### Electron affinity, ionisation energy and band gap: results for single layers that contain tellurium

For 8 single layers that contain tellurium, electron affinity, ionisation energy and band gap were calculated with LAK using VASP. The results are listed below. Structural relaxation was done separately, with r2SCAN, before these runs.

```
crystal        electron affinity (eV)  ionisation energy (eV)  band gap (eV)
Mo2TeSe3                          3.8                   5.282           1.45
Mo2TeSe2S                         3.9                   5.380           1.50
In4Te2SeS                         4.0                   5.896           1.94
Mo2TeS3                           4.0                   5.577           1.57
Pb3Bi2Sb4Te12                     4.0                   5.199           1.15
PbSb2Te4                          4.1                   5.093           1.04
PbBi2Te4                          4.1                   5.529           1.44
BiAs5Te7Se2                       4.4                   5.024           0.64
```

In4Te2SeS has the largest band gap, 1.94 eV, and BiAs5Te7Se2 the smallest, 0.64 eV. The table shows a tendency for ionisation energy to be higher where band gap is larger. Mo2TeSe3 and PbBi2Te4 do not fit this pattern. Band gap is larger for Mo2TeSe3 (1.45 eV against 1.44 eV), while its ionisation energy is lower (5.282 eV against 5.529 eV). The 3 entries that contain sulfur have an average band gap of 1.67 eV, compared with 1.14 eV for all other entries.